## Surface energy and mean nearest-neighbour distance of films that contain tungsten

Here are the surface energy and mean nearest-neighbour distance for 10 films that contain tungsten. All values were calculated with PBEsol, using GPAW 26.7.0.

| crystal | crystal structure | film | surface energy (J/m²) | mean nearest-neighbour distance (Å) |
|---|---|---|---|---|
| NiWO4(001) | P2/c | 4.9 Å | 1.15 | 1.8035 |
| WMoSi2(10-10) | P-3m1 | 8.1 Å | 2.36 | 2.4556 |
| Nb2WMo3(010) | Cmm2 | 9.0 Å | 2.93 | 2.6882 |
| CoNiW2(110) | Pmmm | 6.4 Å | 2.98 | 2.5509 |
| NiW2(101) | I4/mmm | 8.9 Å | 3.28 | 2.5230 |
| W3Mo(010) | Immm | 4.5 Å | 3.33 | 2.5805 |
| TaW3(110) | Fm-3m | 6.7 Å | 3.55 | 2.6995 |
| WMo2(001) | I4/mmm | 18.8 Å | 3.59 | 2.6759 |
| Nb2W5(001) | C2/m | 5.2 Å | 3.75 | 2.6230 |
| TaW(100) | Cmmm | 12.8 Å | 3.76 | 2.7037 |

- Of all the crystals here, TaW(100) has the highest surface energy (3.76 J/m²), while NiWO4(001) has the lowest (1.15 J/m²).
- Looking down the columns, the crystals with the higher surface energy usually also have the larger mean nearest-neighbour distance.
- W3Mo(010) and Nb2WMo3(010) go against this. The surface energy of W3Mo(010) is higher (3.33 J/m² against 2.93 J/m²), but its mean nearest-neighbour distance is smaller than that of Nb2WMo3(010) (2.5805 Å against 2.6882 Å).
- The same happens with Nb2W5(001) and TaW3(110). Although Nb2W5(001) has a higher surface energy than TaW3(110) (3.75 J/m² versus 3.55 J/m²), it has a mean nearest-neighbour distance of 2.6230 Å, which is smaller than the 2.6995 Å found for TaW3(110).
- If you separate the 3 crystals that contain nickel from the others, the mean surface energy comes to 2.47 J/m² for them and 3.32 J/m² for the rest.